## Calculated densities of states near the Fermi level for crystals that contain indium

Listed below are 12 crystals that contain indium. Their densities of states near the Fermi level were calculated in VASP with TPSS. Prior structure relaxation: PBE. The mean atomic mass is not a calculated result. It follows from the formula.

\begin{tabular}{lrr}
\hline
crystal & DOS within 0.2 eV of the Fermi level (states/eV per atom) & mean atomic mass (u) \\
\hline
Mg2In3Ag3 (P-6m2) & 0.30 & 89.58 \\
InCuSn2 (P-6m2) & 0.47 & 103.95 \\
In3Ag3Sb2 (Pmm2) & 0.40 & 113.95 \\
TaInS2 (P-6m2) & 0.37 & 89.97 \\
Hf3InN4 (Pm-3m) & 0.28 & 88.29 \\
In2Bi (cubic Laves) & 0.62 & 146.21 \\
In2BAs3 (P3m1) & 0.07 & 77.54 \\
In3Au3Sb2 (Pmm2) & 0.45 & 147.36 \\
InCuO2 (P4mm) & 0.37 & 52.59 \\
In3Cu3Sb2 (Pmm2) & 0.39 & 97.33 \\
GaIn2As2N (Imm2) & 0.11 & 77.20 \\
K2InTl (F-43m) & 0.25 & 99.35 \\
\hline
\end{tabular}

In2Bi has the highest density of states near the Fermi level (0.62 states/eV per atom), and In2BAs3 has the lowest density of states near the Fermi level (0.07 states/eV per atom). Where mean atomic mass is higher, density of states near the Fermi level is mostly higher as well.

Against the trend, K2InTl has a higher mean atomic mass than InCuO2, 99.35 u against 52.59 u, while its density of states near the Fermi level of 0.25 states/eV per atom is lower than the 0.37 states/eV per atom of InCuO2. With one element replaced down its group (In3Cu3Sb2 0.39 states/eV per atom, In3Ag3Sb2 0.40 states/eV per atom, In3Au3Sb2 0.45 states/eV per atom), density of states near the Fermi level goes up at each step.